Calculated density and mean nearest-neighbour distance are given here for 11 crystals of three elements. The method is PBEsol, and the program is GPAW 26.7.0. The column of mean atomic mass needs no calculation. The formula fixes it.

| crystal | mean atomic mass (u) | density (g/cm³) | mean nearest-neighbour distance (Å) |
|---|---|---|---|
| Y2C3N6 (C2/m) | 27.1 | 3.6 | 1.425 |
| Si8Ge7C (F-43m) | 46.6 | 3.9 | 2.262 |
| Al6Ni5Pd (C2/m) | 46.8 | 6.4 | 2.484 |
| LiTaO3 (Cmcm) | 47.2 | 5.5 | 1.907 |
| LiVSe2 (R-3m) | 54.0 | 5.0 | 2.585 |
| AlIn3P4 (P-4m2) | 61.9 | 4.3 | 2.480 |
| SiPb3O8 (C2/m) | 64.8 | 8.8 | 1.944 |
| TiZn2Pd (Heusler) | 71.3 | 8.4 | 2.635 |
| CuHg4As3 (P-6m2) | 136.3 | 10.2 | 2.741 |
| MgHg3Te4 (P-43m) | 142.1 | 6.9 | 2.801 |
| MgHg3Te4 (I-42m) | 142.1 | 6.9 | 2.801 |

Where the mean nearest-neighbour distance is larger, the mean atomic mass is usually higher too. One exception is Al6Ni5Pd. Its mean nearest-neighbour distance of 2.484 Å exceeds the 1.944 Å of SiPb3O8. Its mean atomic mass, 46.8 u, is nevertheless lower than the 64.8 u of SiPb3O8.